Calculated values of density of states near the Fermi level and net spin moment per atom for a set of crystals of four elements

Each row below is one of 6 crystals of four elements, with its density of states near the Fermi level and net spin moment per atom as calculated by CP2K 2026.2 using PBE. Structure relaxation was done in an earlier step, using PBEsol.

```
crystal      structure  DOS within 0.2 eV of the Fermi level (states/eV per atom)  net moment per atom (μB)
Ti3Co3SiGe2      P-62m                                                       0.84                      0.00
Ti4FeCuIr2        R-3m                                                       0.70                      0.09
TiVCN             P3m1                                                       0.74                      0.18
CeRuPO          P4/nmm                                                       0.27                      0.25
Sr2FeRuO6       P4/mmm                                                       0.41                      0.44
MnSnPN            P3m1                                                       0.50                      0.54
```

Among the crystals in the table, MnSnPN has the largest net spin moment per atom at 0.54 μB, and Ti3Co3SiGe2 has the smallest at 0.00 μB. On the whole, net spin moment per atom and density of states near the Fermi level move in opposite directions here: a larger net spin moment per atom usually comes with a lower density of states near the Fermi level. One exception is MnSnPN. Its net spin moment per atom is larger than that of CeRuPO (0.54 μB against 0.25 μB), yet its density of states near the Fermi level is higher (0.50 states/eV per atom against 0.27 states/eV per atom). The 3 crystals that contain titanium have a mean net spin moment per atom of 0.09 μB. The others average 0.41 μB.